## Computed longitudinal speed of sound, elastic constant C44, elastic constant C11 and volume per atom of crystals that contain tungsten

We calculated longitudinal speed of sound, elastic constant C44, elastic constant C11 and volume per atom for 9 crystals that contain tungsten. The runs used PBE in the unnamed code. Results are in the table.

| crystal | longitudinal speed of sound (km/s) | C44 (GPa) | C11 (GPa) | volume per atom (Å³) |
|---|---|---|---|---|
| Tl2WCl6 (Fm-3m) | 1.958 | 6.6 | 17.97 | 28.376 |
| TaW3 (R-3m) | 4.897 | 130.9 | 439.28 | 16.537 |
| V2W (cubic Laves) | 5.707 | 92.2 | 368.45 | 14.269 |
| WO3 (ReO3 type) | 7.653 | 69.2 | 610.96 | 14.003 |
| Cr7W6 (R-3m) | 5.540 | 98.2 | 423.08 | 13.749 |
| W2SiC (P4/mmm) | 5.199 | 36.7 | 339.83 | 13.213 |
| WSi3C4 (P3m1) | 8.387 | 110.3 | 447.19 | 11.131 |
| W2MoN3 (I4/mmm) | 6.505 | 123.9 | 652.97 | 10.411 |
| WMoN2 (P6_3/mmc) | 7.128 | 203.4 | 608.57 | 10.165 |

In most cases, a larger volume per atom goes with a lower longitudinal speed of sound. V2W and W2SiC go against this. V2W has the larger volume per atom (14.269 Å³ against 13.213 Å³), yet its longitudinal speed of sound is higher: 5.707 km/s against 5.199 km/s. The volume per atom of Tl2WCl6 is the largest in the set (28.376 Å³). The volume per atom of WMoN2 is the smallest (10.165 Å³).

PBE usually gives volumes slightly larger than measured. Densities are therefore slightly too low.